# Crystals that contain rhodium: formation energy, density and mean nearest-neighbour distance

Here you will find 12 crystals that contain rhodium, each with its formation energy, density and mean nearest-neighbour distance as calculated in MACE at the MACE-MPA-0 level.

| crystal | structure | formation energy (eV/atom) | density (g/cm³) | mean nearest-neighbour distance (Å) |
|---|---|---|---|---|
| Pd2Rh | C2/m | 0.068 | 11.66 | 2.727 |
| CoRh3 | Cu3Au type | 0.052 | 11.21 | 2.681 |
| Co2Rh | P-6m2 | 0.050 | 9.91 | 2.515 |
| Ni4Rh | Immm | 0.026 | 9.57 | 2.480 |
| MnCd2Rh | Heusler | 0.025 | 9.20 | 2.821 |
| AlNiCuRh | F-43m | -0.362 | 8.22 | 2.547 |
| TiAlRh2 | P4/mmm | -0.942 | 8.21 | 2.642 |
| AlCoRh | P3m1 | -0.271 | 7.97 | 2.517 |
| RhSbS | P2_13 | -0.576 | 7.54 | 2.492 |
| AlRh | P3m1 | -0.408 | 7.40 | 2.496 |
| CuRh2P2I2 | F-43m | -0.259 | 6.28 | 2.388 |
| Li2ScRhO4 | P-3m1 | -2.091 | 3.71 | 1.871 |

In general, where the density is higher, the mean nearest-neighbour distance is larger too, with some exceptions. Ni4Rh and AlCoRh go against this: Ni4Rh has a density of 9.57 g/cm³ and AlCoRh one of 7.97 g/cm³, but the mean nearest-neighbour distance is 2.480 Å for Ni4Rh and 2.517 Å for AlCoRh, so that of Ni4Rh is smaller. Co2Rh and TiAlRh2 are a further exception. Co2Rh has the higher density (9.91 g/cm³ against 8.21 g/cm³), yet its mean nearest-neighbour distance is smaller (2.515 Å against 2.642 Å). Of all the crystals listed, MnCd2Rh comes out with the largest mean nearest-neighbour distance (2.821 Å), while Li2ScRhO4 has the smallest (1.871 Å).

Calculations of this type leave open whether every one of these crystals can be made, and some have only ever existed on paper.